The table lists work function and surface energy for 8 films that contain gold. All values were calculated with PBE in GPAW.

```
crystal         crystal structure    film  work function (eV)  surface energy (J/m²)
NiAuSn2(11-20)              P-3m1   6.3 Å                 4.3                   0.84
SrAuSi3(100)                 I4mm   6.7 Å                 3.9                   0.72
Ag3Au(111)             Cu3Au type   9.6 Å                 4.6                   0.75
CrAuS2(11-20)                R-3m   3.6 Å                 5.2                   0.45
ScAuSn(110)          half-Heusler  11.5 Å                 4.1                   1.26
AlAu(010)                  P2_1/m   8.7 Å                 4.2                   1.01
Au9HgSn2(100)                  C2   4.4 Å                 4.6                   0.62
AuPtSn8(010)                 C222   5.9 Å                 4.1                   0.25
```

No clear link between surface energy and work function appears in these data. ScAuSn(110) has the highest surface energy in the table, 1.26 J/m². AuPtSn8(010) has the lowest surface energy, 0.25 J/m².